This brief records the formation energy and shear modulus calculated for 15 crystals of three elements. All values came from MACE-MPA-0 calculations run in MACE 0.3.16.

| crystal | formation energy (eV/atom) | shear modulus (GPa) |
|---|---|---|
| Ta2Nb3C5 (Immm) | -0.585 | 196.26 |
| PtIrW2 (Pmm2) | -0.270 | 160.89 |
| TaNb2Ge6 (C222) | -0.322 | 113.00 |
| CdSiO3 (R-3c) | -1.983 | 107.02 |
| TiSnO4 (Pmmm) | -2.467 | 90.38 |
| Nb4C3N (Fmm2) | -0.390 | 84.71 |
| Ta2AuPd (Pmmm) | -0.170 | 68.36 |
| TiNbCo4 (F-43m) | -0.231 | 67.00 |
| VAlC2 (P3m1) | 0.051 | 56.94 |
| ZrGeN2 (P4/mmm) | -0.460 | 48.85 |
| SiGeO4 (C222_1) | -2.375 | 31.10 |
| PdPt3Te8 (R-3) | -0.316 | 24.95 |
| La2NiS4 (I4/mmm) | -1.545 | 22.56 |
| CuRh2Te4 (spinel) | -0.374 | 21.92 |
| In2TeSe (P4/mmm) | -0.127 | 15.70 |

Sorting by the shear modulus did not bring the formation energy into any clear order here.